**Table of band gaps for crystals of space group I-42d**

This table gives calculated values of the band gaps for 9 crystals of space group I-42d. The calculations were carried out with LAK in VASP. All structures had first been relaxed using PBEsol, and these calculations start from the relaxed geometries. Unlike the other columns, the mean atomic mass is not calculated but is fixed by the chemical formula.

\begin{tabular}{lrr}
\hline
crystal & mean atomic mass (u) & band gap (eV) \\
\hline
TiSe2 & 68.60 & 1.35 \\
SiSn3 & 96.05 & 0.00 \\
In2AsP & 83.88 & 1.11 \\
Si3Sn & 50.74 & 0.00 \\
AgInTe2 & 119.47 & 0.79 \\
MgZnO2 & 30.42 & 2.76 \\
MgSnAs2 & 73.21 & 1.35 \\
MgSiAs2 & 50.56 & 1.76 \\
MgGeAs2 & 61.69 & 1.55 \\
\hline
\end{tabular}

The band gap decreases steadily along the series MgSiAs2 1.76 eV, MgGeAs2 1.55 eV, MgSnAs2 1.35 eV, in which one element is replaced by the next one down its group. The band gap and the mean atomic mass tend to move in opposite directions: most crystals with a larger band gap have a lower mean atomic mass. The comparison of MgSnAs2 with Si3Sn runs against this pattern. Although MgSnAs2 has a larger band gap (1.35 eV versus 0.00 eV), its mean atomic mass of 73.21 u is higher than that of Si3Sn (50.74 u). Grouping the table shows a difference in band gap: a mean of 1.85 eV for the 4 crystals that contain magnesium, and 0.65 eV for the rest.